Computed volume per atom and density across crystals of space group P2/m that contain sulfur

Calculations with PET-OMAD-S in UPET give the volume per atom and density shown here. The set holds 8 crystals of space group P2/m that contain sulfur. Mean atomic mass needs no calculation. The formula alone gives it.

| crystal | mean atomic mass (u) | volume per atom (Å³) | density (g/cm³) |
|---|---|---|---|
| Pb8Se5S3 | 134.3 | 27.428 | 8.13 |
| MgSnPb4Se4S2 | 112.7 | 25.800 | 7.25 |
| SnPbSeS | 109.2 | 26.061 | 6.96 |
| Cd2Sn4Se3S3 | 86.1 | 23.655 | 6.04 |
| Ge8Se5S3 | 67.0 | 20.575 | 5.41 |
| TaVS5 | 56.0 | 20.096 | 4.63 |
| Mg2ZnCd3S6 | 53.6 | 18.476 | 4.82 |
| Li2ScNbS4 | 35.0 | 16.375 | 3.55 |

Pb8Se5S3 has the largest volume per atom in the table, at 27.428 Å³. Li2ScNbS4 has the smallest volume per atom, at 16.375 Å³. There is a tendency here. Crystals with a larger volume per atom mostly show a higher mean atomic mass too.

Not every crystal fits. SnPbSeS has a larger volume per atom than MgSnPb4Se4S2 (26.061 Å³ against 25.800 Å³), but a lower mean atomic mass (109.2 u against 112.7 u). Group the crystals by whether they contain lead. There are 3 that do, with a mean volume per atom of 26.430 Å³. The others have a mean of 19.835 Å³.